**Calculated change in volume per atom and substitution energy of point defects in crystals that contain carbon**

The table below lists the change in volume per atom and substitution energy of 11 point defects in crystals that contain carbon, calculated with PET-MAD-S 1.6 in UPET.

| crystal | crystal structure | defect | change in volume (%) | substitution energy (eV) |
|---|---|---|---|---|
| Hf2Ta2CN3 | P-6m2 | W-doped, cell of 32 atoms | -0.88 | 3.38 |
| Hf2SnC | P6_3/mmc | Sb-doped, cell of 32 atoms | -0.21 | -0.15 |
| HfC | rock salt | N-doped, cell of 32 atoms | -0.45 | -2.30 |
| Si4GeC2 | R3m | Sn-doped, cell of 42 atoms | 1.34 | 1.95 |
| Sc2C | CdI2 type | Na-doped, cell of 27 atoms | 2.95 | 2.23 |
| ZrTa2WC4 | Cmmm | Mo-doped, cell of 32 atoms | 0.01 | -0.26 |
| Ti6CN5 | C2/m | F-doped, cell of 24 atoms | 1.36 | -0.32 |
| Zr2Al4C5 | R-3m | B-doped, cell of 33 atoms | 1.14 | 2.47 |
| Ti4C3 | R-3m | Zn-doped, cell of 28 atoms | -0.26 | 2.12 |
| TiTaNb2C2 | P3m1 | Hf-doped, cell of 24 atoms | 0.92 | -0.06 |
| Sc6In2CN | Fm-3m | Cd-doped, cell of 40 atoms | -0.07 | 0.84 |

The largest change in volume per atom in the table belongs to Na-doped Sc2C (2.95 %), the smallest to W-doped Hf2Ta2CN3 (-0.88 %). No clear relation between change in volume per atom and substitution energy shows up in this table. Energies are for neutral defects, with the pure elements as the source and sink of atoms.